The following table gives calculated outward shift of the neighbours, defect formation energy and maximum shift of a host atom for 10 point defects in crystals that contain sulfur. The calculations used MACE-MPA-0 and were carried out with MACE 0.3.16.

```
crystal    crystal structure                                                   defect  mean outward shift of neighbours (Å)  defect formation energy (eV)  max. shift of a host atom (Å)
ScGaS3                     –                      Sc vacancy, sheet, cell of 34 atoms                                   0.1                           8.5                           0.29
La2Se2S                P-6m2               La vacancy (3-fold site), cell of 34 atoms                                  −0.3                           5.2                           0.43
MgZn3HgS5                R3m               Zn vacancy (site 3 of 3), cell of 29 atoms                                   0.0                           3.6                           0.15
HfS2                       –                       S vacancy, sheet, cell of 35 atoms                                   0.3                           2.7                           0.35
CsRbGa2S4                 C2                             Rb vacancy, cell of 31 atoms                                   0.1                           2.4                           0.44
Na2Be3S4               P-6m2              Na vacancy (12-fold site), cell of 26 atoms                                   0.0                           1.8                           0.13
MgPb3S4                 R-3m               Pb vacancy (site 1 of 2), cell of 31 atoms                                   0.1                           1.5                           0.12
CoSbS                  P2_13                       S-on-Sb antisite, cell of 24 atoms                                  −0.2                           0.8                           0.21
HfSeS                      –  Se-on-S antisite (site 1 of 3), sheet, cell of 27 atoms                                   0.0                           0.3                           0.03
AlGaAg2S4                I-4                      Al-on-Ga antisite, cell of 32 atoms                                   0.0                          −1.0                           0.04
```

- The defect formation energy and the maximum shift of a host atom broadly increase together: where the defect formation energy is higher, the maximum shift of a host atom is usually larger.
- One case that departs from this is the Sc vacancy in ScGaS3, whose defect formation energy of 8.5 eV exceeds the 2.4 eV of the Rb vacancy in CsRbGa2S4, while its maximum shift of a host atom of 0.29 Å is smaller than the 0.44 Å of the Rb vacancy in CsRbGa2S4.
- The maximum shift of a host atom ranges from 0.03 Å for the Se-on-S antisite in HfSeS to 0.44 Å for the Rb vacancy in CsRbGa2S4.

Defect energies are given for neutral defects, with atoms exchanged with the pure elements.